### Electronic permittivity and shear modulus computed for crystals that contain silicon

Calculations with PBEsol in the unnamed code give the electronic permittivity and shear modulus of the 7 crystals that contain silicon shown in the table.

```
crystal    structure  electronic relative permittivity  shear modulus (GPa)
SiO2          C222_1                               2.2                   26
SiGeO4        C222_1                               2.6                   30
HfSiO4            P2                               2.9                   20
ZnSiO3          Imm2                               4.1                   93
Zn4SiSnO8      F-43m                               4.6                   47
Si3N4          I-43d                               4.7                  146
Hf3Si3N8          R3                               6.7                   73
```

The electronic permittivity and the shear modulus tend to rise together: where the electronic permittivity is higher, the shear modulus is usually higher too. Compare HfSiO4 and SiO2: the electronic permittivity is 2.9 for HfSiO4 and 2.2 for SiO2, so HfSiO4 has the higher electronic permittivity. Its shear modulus, however, is lower: 20 GPa against 26 GPa. At one end of the shear modulus range stands Si3N4 with 146 GPa. At the other end stands HfSiO4 with 20 GPa.